## A table of indium-doped crystals with their maximum gap near the Fermi level, distance to the site's neighbours and substitution energy

Calculations with r2SCAN+D3(BJ) in the unnamed plane-wave code give the maximum gap near the Fermi level, distance to the site's neighbours and substitution energy for the 16 indium-doped crystals in the table below.

```
crystal     crystal structure                                                                defect  max. gap near the Fermi level (eV)  mean distance to neighbours (Å)  substitution energy (eV)
Mg3BiSb                  P3m1  In-doped, −0.8% biaxial strain in the (0001) plane, cell of 30 atoms                               0.306                            3.180                       1.1
GeO2                 P4_12_12                                            In-doped, cell of 24 atoms                               2.025                            2.091                       3.4
SrZrO3                   Pnma                                            In-doped, cell of 40 atoms                               4.245                            2.138                       8.0
Hf2SeS3                  P3m1                                            In-doped, cell of 24 atoms                               0.919                            2.615                       4.7
MgGeP2                  I-42d                                            In-doped, cell of 40 atoms                               1.711                            2.560                       1.8
CdCl2                   P-4m2                                            In-doped, cell of 24 atoms                               2.412                            2.611                       1.1
LaAlO3                   R-3c                                            In-doped, cell of 40 atoms                               4.679                            2.078                       5.3
GeSe2                   I-42d                                            In-doped, cell of 48 atoms                               1.766                            2.580                       0.2
MgSnAsP            I2_12_12_1                                            In-doped, cell of 40 atoms                               1.246                            2.610                       1.6
ZrPdSn           half-Heusler                                            In-doped, cell of 24 atoms                               0.562                            2.759                       1.0
AlGa7Se5S3               P3m1                                            In-doped, cell of 48 atoms                               1.565                            2.542                       0.1
Si3SnO8                  Immm                                            In-doped, cell of 48 atoms                               4.682                            2.042                       2.6
GaP                      R-3m                                            In-doped, cell of 52 atoms                               0.999                            2.528                       0.5
SiS2                     Ibam                                            In-doped, cell of 48 atoms                               3.044                            2.449                       2.2
ZnCu2SiS4              Pmn2_1                                            In-doped, cell of 32 atoms                               0.604                            2.624                       1.7
GaAs              zinc blende                                            In-doped, cell of 54 atoms                               1.004                            2.575                       0.3
```

Of all the crystals in the table, In-doped Si3SnO8 has the largest maximum gap near the Fermi level, 4.682 eV, and In-doped Mg3BiSb the smallest, 0.306 eV. As a rule of thumb, a larger maximum gap near the Fermi level goes with a smaller distance to the site's neighbours in this table, with some exceptions. One exception: In-doped CdCl2 has a larger maximum gap near the Fermi level than In-doped GaP (2.412 eV against 0.999 eV), while its distance to the site's neighbours is larger (2.611 Å against 2.528 Å). The mean maximum gap near the Fermi level is 3.908 eV for the 4 crystals that contain oxygen and 1.345 eV for all the others. The energies below are for neutral defects, with atoms exchanged with the pure elements.